**Results for the bulk modulus, maximum zone-centre phonon frequency without LO shift and elastic constant C44 of crystals of space group Pm-3m**

Calculations with MACE-MPA-0 in MACE gave the bulk modulus, maximum zone-centre phonon frequency without LO shift and elastic constant C44 for 12 crystals of space group Pm-3m, which are tabulated below.

| crystal | bulk modulus (GPa) | max. phonon at Γ, no LO shift (cm⁻¹) | C44 (GPa) |
|---|---|---|---|
| Cd3PbTe4 | 40.52 | 93.7 | 15 |
| Ba3GeSe4 | 43.24 | 131.3 | 15 |
| LaSc3B | 54.15 | 225.0 | 34 |
| Ca3PN | 69.21 | 363.0 | 48 |
| Ba3GeO4 | 73.64 | 246.9 | 32 |
| Sc3AlO | 90.53 | 425.9 | 74 |
| Sc3InO | 92.91 | 361.5 | 74 |
| Sc4C3N | 154.50 | 503.1 | 67 |
| ZrIn3N4 | 158.33 | 386.5 | 79 |
| Nb15Ga | 169.56 | 210.8 | 7 |
| Hf3NbO8 | 263.60 | 663.5 | 56 |
| Hf3TaC4 | 309.48 | 613.3 | 211 |

Of the crystals listed, Hf3TaC4 had the highest elastic constant C44 (211 GPa) and Nb15Ga the lowest (7 GPa). In general, a higher maximum zone-centre phonon frequency without LO shift went together with a higher elastic constant C44, although not in every case. Against this tendency, the maximum zone-centre phonon frequency without LO shift of Hf3NbO8 (663.5 cm⁻¹) exceeded that of ZrIn3N4 (386.5 cm⁻¹), while the elastic constant C44 of Hf3NbO8, at 56 GPa, was lower than that of ZrIn3N4, at 79 GPa.